Calculations with PET-MAD-S 1.6 in UPET 0.3.1 give the mean nearest-neighbour distance and density of 16 crystals of space group P4/mmm. The table collects the results.

| crystal | mean nearest-neighbour distance (Å) | density (g/cm³) |
|---|---|---|
| VAu3 | 2.773 | 16.051 |
| InAuPd2 | 2.833 | 13.028 |
| LuPb2AsO6 | 2.105 | 9.455 |
| Ga2Ag | 2.589 | 7.647 |
| Sr2TaAlO6 | 2.080 | 6.640 |
| Sr2TiTaO6 | 2.130 | 6.600 |
| BaZr2SnO6 | 2.261 | 6.096 |
| CsCd4As3 | 2.872 | 5.976 |
| SrNbSeO2 | 2.329 | 5.540 |
| LiGaTe2 | 3.090 | 5.478 |
| SrSnSe2 | 3.075 | 5.193 |
| CaCuO2 | 2.057 | 4.852 |
| Rb2CdPbI6 | 3.217 | 4.460 |
| Li2TiMoO6 | 1.978 | 3.748 |
| Rb2Ge2H5Br | 2.322 | 3.621 |
| Li2BrCl | 2.649 | 2.881 |

In this table, the density and the mean nearest-neighbour distance show no clear relation. The mean nearest-neighbour distance reaches its maximum for Rb2CdPbI6 and its minimum for Li2TiMoO6. The two values are 3.217 Å and 1.978 Å.